All 12 crystals of space group Immm that contain nitrogen in the table were run through VASP 6.6.1 with r2SCAN to obtain their maximum zone-centre phonon frequency without LO shift and band gap.

```
crystal  max. phonon at Γ, no LO shift (cm⁻¹)  band gap (eV)
YAl2N3                                    671           1.78
YSc2N3                                    556           0.41
Y3In2N5                                   587           1.28
Y2Ga3N5                                   667           0.71
LuSc2N3                                   567           0.25
Sc2GaN3                                   608           1.26
YGa2N3                                    613           1.35
Sc2AlN3                                   639           0.88
Y2ScN3                                    537           0.51
Al2GaN3                                   674           3.40
ScIn2N3                                   534           1.26
ScAl2N3                                   688           1.78
```

At the top of the range sits Al2GaN3, with a band gap of 3.40 eV. LuSc2N3 is at the bottom with 0.25 eV. As a rule, though with exceptions, the maximum zone-centre phonon frequency without LO shift is higher in crystals whose band gap is larger.

Compared with Y2Ga3N5, Y3In2N5 has a larger band gap, 1.28 eV against 0.71 eV, and nevertheless a lower maximum zone-centre phonon frequency without LO shift, 587 cm⁻¹ against 667 cm⁻¹. Also off the trend are ScIn2N3 and LuSc2N3. The band gap of ScIn2N3 is larger (1.26 eV against 0.25 eV), while its maximum zone-centre phonon frequency without LO shift is lower than that of LuSc2N3 (534 cm⁻¹ against 567 cm⁻¹). Mean band gap: 1.96 eV for the 4 crystals that contain aluminium, 0.88 eV for all others.